### Table of gap between filled and empty levels and maximum atomic spin moment: nitrogen-doped crystals

Values: gap between filled and empty levels and maximum atomic spin moment of 9 nitrogen-doped crystals, obtained from HSE06 calculations run in VASP. Before these calculations, the structures were relaxed using PBEsol.

```
crystal    crystal structure                                                                defect  gap between filled and empty levels (eV)  max. spin moment of an atom (μB)
HfSnO4                  Cmmm                                             N-doped, cell of 24 atoms                                       3.0                               0.6
Cs3CuO              P6_3/mmc                                             N-doped, cell of 30 atoms                                       1.8                               0.6
MgTiO3                     –                                      N-doped, sheet, cell of 30 atoms                                       2.6                               0.6
LiO                    P-62m                                             N-doped, cell of 36 atoms                                       1.4                               0.5
Li2AlFeO4             Pmn2_1                                             N-doped, cell of 32 atoms                                       2.4                               4.1
SiC3                     R3m  N-doped, −0.75% biaxial strain in the (0001) plane, cell of 28 atoms                                       1.2                               0.4
C                          –                                      N-doped, sheet, cell of 32 atoms                                       0.0                               0.2
ZrSiC2                   R3m   N-doped, +3.6% biaxial strain in the (0001) plane, cell of 28 atoms                                       0.0                               0.1
MgZnO2                  Amm2  N-doped, −0.5% biaxial strain in the (10-10) plane, cell of 32 atoms                                       0.0                               0.3
```

The maximum atomic spin moment is largest for N-doped Li2AlFeO4, at 4.1 μB, and smallest for N-doped ZrSiC2, at 0.1 μB. The maximum atomic spin moment mostly rises with the gap between filled and empty levels: a larger gap between filled and empty levels tends to come with a larger maximum atomic spin moment. Compare N-doped HfSnO4 and N-doped Li2AlFeO4: the gap between filled and empty levels is 3.0 eV against 2.4 eV, so larger for N-doped HfSnO4, but the maximum atomic spin moment of N-doped HfSnO4, 0.6 μB, is smaller than the 4.1 μB of N-doped Li2AlFeO4.